## Numerical experiment: net spin moment per atom and density of states near the Fermi level of films with (100) faces

In this experiment 7 films with (100) faces were calculated with WC in SIESTA, and their net spin moment per atom and density of states near the Fermi level are set out below. Geometries were taken from a prior relaxation with PBEsol.

| crystal | crystal structure | film | net moment per atom (μB) | DOS within 0.2 eV of the Fermi level (states/eV per atom) |
|---|---|---|---|---|
| CoCu4(100) | C2/m | 7.3 Å | 0.3 | 0.88 |
| Co2C(100) | Pnnm | 4.3 Å | 0.5 | 1.23 |
| LaMnRuSi2(100) | I-4m2 | 4.1 Å | 0.7 | 0.88 |
| Fe3NiP2(100) | Pmn2_1 | 5.3 Å | 0.9 | 0.93 |
| Mn2As(100) | P4/nmm | 8.9 Å | 1.8 | 0.74 |
| FeCoNi(100) | I4mm | 3.7 Å | 1.8 | 1.17 |
| Mn2Fe2Co(100) | C2/m | 11.5 Å | 2.1 | 1.18 |

As far as this table goes, the density of states near the Fermi level does not follow the net spin moment per atom in any clear way. Of the crystals in the table, Mn2Fe2Co(100) has the largest net spin moment per atom, at 2.1 μB, and CoCu4(100) the smallest, at 0.3 μB.